Distance to the site's neighbours and change in volume per atom across cadmium-doped crystals

Calculated distance to the site's neighbours and change in volume per atom for 9 cadmium-doped crystals. Method: MACE-MPA-0. Code: MACE 0.3.16.

\begin{tabular}{lrrrr}
\hline
crystal & crystal structure & defect & mean distance to neighbours (Å) & change in volume (\%) \\
\hline
ZnAg2SiS4 & Pc & Cd-doped, cell of 32 atoms & 2.55 & 1.730 \\
GaAlP2 & P3m1 & Cd-doped, cell of 36 atoms & 2.55 & 1.555 \\
AlN & wurtzite & Cd-doped, cell of 72 atoms & 2.19 & 1.127 \\
Ga3In4As7 & R3m & Cd-doped, cell of 42 atoms & 2.69 & 0.976 \\
ZnSe & zinc blende & Cd-doped, cell of 54 atoms & 2.64 & 0.908 \\
Tl2SnAs2S6 & P-3 & Cd-doped, cell of 33 atoms & 2.48 & 0.743 \\
Ag & fcc & Cd-doped, cell of 27 atoms & 2.96 & 0.559 \\
NaSn5 & P-42\_1m & Cd-doped, cell of 24 atoms & 3.75 & 0.177 \\
In2Ni3S2 & R-3m & Cd-doped, cell of 28 atoms & 2.82 & 0.024 \\
\hline
\end{tabular}

Most crystals here follow one pattern. The larger the change in volume per atom, the smaller the distance to the site's neighbours. A few break it. One case that does not fit: Cd-doped ZnAg2SiS4 against Cd-doped AlN. The change in volume per atom of Cd-doped ZnAg2SiS4 is larger (1.730 % against 1.127 %). Its distance to the site's neighbours is larger (2.55 Å against 2.19 Å). Same for Cd-doped Ga3In4As7 and Cd-doped Tl2SnAs2S6. Cd-doped Ga3In4As7 has the larger change in volume per atom, 0.976 % against 0.743 %. Its distance to the site's neighbours of 2.69 Å is still larger than the 2.48 Å of Cd-doped Tl2SnAs2S6. For change in volume per atom, Cd-doped ZnAg2SiS4 is at the top with 1.730 % and Cd-doped In2Ni3S2 at the bottom with 0.024 %.